The defect formation energy and density of states near the Fermi level of 6 vanadium vacancies in crystals that contain oxygen were calculated with PBE in VASP and are listed below.

\begin{tabular}{lrrrr}
\hline
crystal & crystal structure & defect & defect formation energy (eV) & DOS within 0.4 eV of the Fermi level (states/eV per atom) \\
\hline
VO2 & P4\_2/mnm & V vacancy, cell of 23 atoms & -2.7 & 0.308 \\
V3Al3C4O4 & Pm & V vacancy (next to 2 C and 3 O), cell of 27 atoms & 0.7 & 0.215 \\
V2AlO4 & I4\_1/amd & V vacancy, cell of 27 atoms & 1.4 & 0.493 \\
NbVO4 & Pmma & V vacancy, cell of 23 atoms & 1.7 & 0.181 \\
TaVO4 & Cmmm & V vacancy, cell of 23 atoms & 3.0 & 0.258 \\
TiV3O8 & Cm & V vacancy (11-fold site), cell of 35 atoms & 4.9 & 0.276 \\
\hline
\end{tabular}

The defect formation energy does not follow the density of states near the Fermi level in any clear way. The density of states near the Fermi level is highest for the V vacancy in V2AlO4 (0.493 states/eV per atom) and lowest for the V vacancy in NbVO4 (0.181 states/eV per atom).